### Point defects in crystals that contain cobalt: outward shift of the neighbours and defect formation energy

For 16 point defects in crystals that contain cobalt, the outward shift of the neighbours and defect formation energy were computed at the PBEsol level with VASP. The table gives the results.

```
crystal     crystal structure                                                                        defect  mean outward shift of neighbours (Å)  defect formation energy (eV)
Co2NiSi6                P-3m1                                           Co-on-Ni antisite, cell of 36 atoms                                 -0.03                        -0.285
CoNiSi4                P4/mmm                                           Co-on-Ni antisite, cell of 24 atoms                                 -0.03                        -0.272
FeCoPd                   Imm2                                           Pd-on-Co antisite, cell of 27 atoms                                  0.03                        -0.214
FeCo                   P4/mmm  Fe-on-Co antisite, −3.6% biaxial strain in the (001) plane, cell of 32 atoms                                  0.00                         0.021
TaCo4Mo                 F-43m                                           Co-on-Mo antisite, cell of 24 atoms                                 -0.03                         0.246
Al2CoNi3                 P4mm                                                  Co vacancy, cell of 23 atoms                                 -0.11                         0.706
Al2CoRu               Heusler                                           Al-on-Ru antisite, cell of 32 atoms                                  0.09                         0.991
TaCo3              Cu3Au type                                           Co-on-Ta antisite, cell of 32 atoms                                 -0.07                         1.178
Fe5Co3                  Im-3m                                   Fe vacancy (next to 8 Fe), cell of 31 atoms                                 -0.07                         1.778
HfCo2             cubic Laves                                           Co-on-Hf antisite, cell of 24 atoms                                 -0.05                         1.875
BeCo2Si               Heusler                                           Co-on-Be antisite, cell of 32 atoms                                  0.04                         1.913
Al4CoNiRu2               R-3m                             Co-on-Al antisite (8-fold site), cell of 32 atoms                                 -0.01                         2.176
TiCo2Sn               Heusler                                           Sn-on-Ti antisite, cell of 32 atoms                                  0.02                         2.251
LaAl4Co                  Pmma                                           Al-on-Co antisite, cell of 24 atoms                                  0.11                         2.680
CoAgO2                   R-3m                                                   O vacancy, cell of 27 atoms                                 -0.21                         3.048
Zr6Al16Co7              Fm-3m                             Zr-on-Co antisite (site 1 of 2), cell of 29 atoms                                  0.17                         3.999
```

At the top of the outward shift of the neighbours range stands the Zr-on-Co antisite in Zr6Al16Co7 with 0.17 Å. At the bottom stands the O vacancy in CoAgO2 with -0.21 Å. The defect formation energy and the outward shift of the neighbours show no clear relation in this table. The 5 crystals that contain aluminium have a mean outward shift of the neighbours of 0.05 Å, the others one of -0.04 Å.